## Calculated density, elastic constant C44 and lattice parameter a for crystals with the cubic Laves structure

Here are calculated values for 6 crystals with the cubic Laves structure, covering density, elastic constant C44 and lattice parameter a, obtained with r2SCAN+SOC using the unnamed plane-wave code. The mean atomic mass column comes straight from the chemical formula rather than from the calculations.

| crystal | mean atomic mass (u) | density (g/cm³) | C44 (GPa) | a (Å) |
|---|---|---|---|---|
| ZrZn2 | 74 | 7.451 | 59.1 | 7.34 |
| NbZn2 | 75 | 8.409 | 92.7 | 7.07 |
| HfZn2 | 103 | 10.654 | 69.2 | 7.28 |
| HfMo2 | 123 | 11.464 | 79.8 | 7.54 |
| TaZn2 | 104 | 11.878 | 104.9 | 7.04 |
| HfW2 | 182 | 16.633 | 113.4 | 7.58 |

Crystals with a higher density tend to have a higher elastic constant C44 as well, though the trend is not strict. This does not hold for HfZn2 and NbZn2: the density of HfZn2 is higher (10.654 g/cm³ compared with 8.409 g/cm³), but its elastic constant C44 is lower, 69.2 GPa against 92.7 GPa.